The table lists the Young's modulus and c-axis thermal expansion coefficient at 300 K of 7 crystals of space group P-3m1, all calculated with PBEsol in VASP.

```json
[
  {"crystal": "MgPb2S3", "Young's modulus (GPa)": 84.0, "c-axis thermal expansion coefficient at 300 K (×10⁻⁶/K)": 23},
  {"crystal": "BaCd2P2", "Young's modulus (GPa)": 87.2, "c-axis thermal expansion coefficient at 300 K (×10⁻⁶/K)": 17},
  {"crystal": "CaCd2P2", "Young's modulus (GPa)": 95.0, "c-axis thermal expansion coefficient at 300 K (×10⁻⁶/K)": 20},
  {"crystal": "La2O3", "Young's modulus (GPa)": 118.3, "c-axis thermal expansion coefficient at 300 K (×10⁻⁶/K)": 17},
  {"crystal": "CaMg2N2", "Young's modulus (GPa)": 187.9, "c-axis thermal expansion coefficient at 300 K (×10⁻⁶/K)": 18},
  {"crystal": "ZrHf2C3", "Young's modulus (GPa)": 439.3, "c-axis thermal expansion coefficient at 300 K (×10⁻⁶/K)": 5},
  {"crystal": "WMoC2", "Young's modulus (GPa)": 601.1, "c-axis thermal expansion coefficient at 300 K (×10⁻⁶/K)": 3}
]
```

Crystals with a larger c-axis thermal expansion coefficient at 300 K mostly had a lower Young's modulus. One counterexample was CaMg2N2, whose c-axis thermal expansion coefficient at 300 K of 18 ×10⁻⁶/K was larger than that of BaCd2P2, at 17 ×10⁻⁶/K. Its Young's modulus, 187.9 GPa, was nevertheless higher than the 87.2 GPa found for BaCd2P2. No crystal in the table had a Young's modulus above that of WMoC2, which was 601.1 GPa, or below that of MgPb2S3, which was 84.0 GPa.